The following table gathers 10 crystals that contain nitrogen, together with their effective hole mass and band gap as calculated at the rev-vdW-DF2 level in VASP 6.6.1. The structures entering these calculations come from an earlier relaxation with PBEsol.

<table>
<tr><th>crystal</th><th>structure</th><th>hole mass (mₑ)</th><th>band gap (eV)</th></tr>
<tr><td>ScIn5N6</td><td>Cm</td><td>0.25</td><td>0.47</td></tr>
<tr><td>Ca12As3PN4</td><td>Pm</td><td>0.30</td><td>0.88</td></tr>
<tr><td>Ca6AsPN2</td><td>Pmn2_1</td><td>0.35</td><td>0.99</td></tr>
<tr><td>InAlN2</td><td>R3m</td><td>0.35</td><td>0.86</td></tr>
<tr><td>Ca12AsP3N4</td><td>Pm</td><td>0.40</td><td>1.06</td></tr>
<tr><td>ScInN2</td><td>Pmmn</td><td>0.58</td><td>1.76</td></tr>
<tr><td>Al2GaN3</td><td>I4/mmm</td><td>0.75</td><td>2.55</td></tr>
<tr><td>ScInN2</td><td>R3m</td><td>0.95</td><td>1.30</td></tr>
<tr><td>Si3Ge3N8</td><td>Pm</td><td>1.25</td><td>3.13</td></tr>
<tr><td>GaInC3N6</td><td>R3c</td><td>1.95</td><td>2.05</td></tr>
</table>

The effective hole mass ranges from 0.25 mₑ for ScIn5N6 up to 1.95 mₑ for GaInC3N6. If you plot the effective hole mass against the band gap, most points follow a rising trend, so a larger band gap usually means a larger effective hole mass. You can see an exception in Ca12As3PN4 and InAlN2: Ca12As3PN4 has the larger band gap of the two, 0.88 eV compared with 0.86 eV, and still its effective hole mass (0.30 mₑ) is smaller than that of InAlN2 (0.35 mₑ). The 3 crystals that contain calcium have a mean effective hole mass of 0.35 mₑ, while the others average 0.87 mₑ.